### Calculated band gap, mean nearest-neighbour distance and formation energy for crystals of space group Cm

This table gives computed band gap, mean nearest-neighbour distance and formation energy for 8 crystals of space group Cm. The calculations used vdW-DF-C09 as implemented in SIESTA.

```
crystal       band gap (eV)  mean nearest-neighbour distance (Å)  formation energy (eV/atom)
Sb4Te5Se               0.00                                2.887                       -0.11
AlGaIn2SbAs3           0.00                                2.542                       -0.22
Cd4HgSe5               0.30                                2.628                       -0.43
Cd2SeS                 0.83                                2.571                       -0.62
TiSn2TeSeS4            0.00                                2.558                       -0.70
ZrWN                   0.00                                2.124                       -1.06
Mg2SeS                 2.84                                2.507                       -1.43
Ca3NbVO8               3.51                                1.897                       -3.12
```

Among these crystals, the mean nearest-neighbour distance is largest for Sb4Te5Se (2.887 Å). It is smallest for Ca3NbVO8 (1.897 Å). We observe a positive trend between the formation energy and the mean nearest-neighbour distance. Exceptions may occur. An exception appears for AlGaIn2SbAs3 and Cd2SeS. Their formation energies are -0.22 eV/atom and -0.62 eV/atom, so the formation energy of AlGaIn2SbAs3 is higher. Their mean nearest-neighbour distances are 2.542 Å and 2.571 Å, so the mean nearest-neighbour distance of AlGaIn2SbAs3 is smaller.